**Volume per atom, minimum direct gap and density across crystals of space group R-3m**

This brief covers 11 crystals of space group R-3m. The volume per atom, minimum direct gap and density in the table come from my LAK calculations in VASP. The mean atomic mass needs no calculation. It is fixed by the formula.

| crystal | mean atomic mass (u) | volume per atom (Å³) | minimum direct gap (eV) | density (g/cm³) |
|---|---|---|---|---|
| GaAs | 72.32 | 24.38 | 0.870 | 4.92 |
| NaYSe2 | 67.46 | 26.13 | 3.415 | 4.29 |
| RbLaO2 | 64.09 | 20.20 | 3.896 | 5.27 |
| HfSnO4 | 60.20 | 10.99 | 3.621 | 9.10 |
| ZrCdN2 | 57.91 | 13.37 | 2.655 | 7.19 |
| HfGeO4 | 52.52 | 10.04 | 2.709 | 8.69 |
| GaP | 50.35 | 21.24 | 1.896 | 3.94 |
| HfSiO4 | 45.10 | 9.41 | 2.344 | 7.96 |
| NaYS2 | 44.00 | 22.88 | 3.757 | 3.19 |
| InAlN2 | 42.45 | 10.58 | 2.374 | 6.66 |
| B4C | 11.05 | 7.46 | 1.989 | 2.46 |

Sorting by density does not bring the minimum direct gap into any recognisable order. I find the largest minimum direct gap for RbLaO2 (3.896 eV) and the smallest for GaAs (0.870 eV).